I calculated the density of states near the Fermi level, surface energy, band gap and work function of 7 films with (11-20) faces with r2SCAN in the unnamed plane-wave code. The results are in the table.

| crystal | crystal structure | film | DOS within 0.2 eV of the Fermi level (states/eV per atom) | surface energy (J/m²) | band gap (eV) | work function (eV) |
|---|---|---|---|---|---|---|
| RuMo(11-20) | WC type | 4.1 Å | 1.135 | 2.76 | 0.00 | 4.00 |
| Si3C(11-20) | R3m | 16.5 Å | 0.177 | 0.81 | 0.00 | 4.76 |
| LaAlSi2(11-20) | P-3m1 | 4.2 Å | 0.462 | 1.02 | 0.00 | 3.80 |
| Y2Sc2Si3(11-20) | P-6m2 | 9.4 Å | 0.708 | 1.10 | 0.00 | 3.66 |
| Ta2CS(11-20) | R-3m | 11.3 Å | 0.455 | 2.14 | 0.00 | 3.96 |
| ZrV2CN2(11-20) | P3m1 | 9.1 Å | 0.495 | 2.16 | 0.00 | 3.26 |
| TiTaC(11-20) | P3m1 | 6.1 Å | 0.726 | 3.24 | 0.00 | 3.34 |

The surface energy ranges from 0.81 J/m² for Si3C(11-20) to 3.24 J/m² for TiTaC(11-20). There is a tendency for the density of states near the Fermi level to be higher in crystals whose surface energy is higher. Ta2CS(11-20) and LaAlSi2(11-20) go against this. The surface energy of Ta2CS(11-20) is higher (2.14 J/m² against 1.02 J/m²), but its density of states near the Fermi level is lower (0.455 states/eV per atom against 0.462 states/eV per atom). The mean surface energy is 0.98 J/m² for the 3 crystals that contain silicon and 2.58 J/m² for the remainder.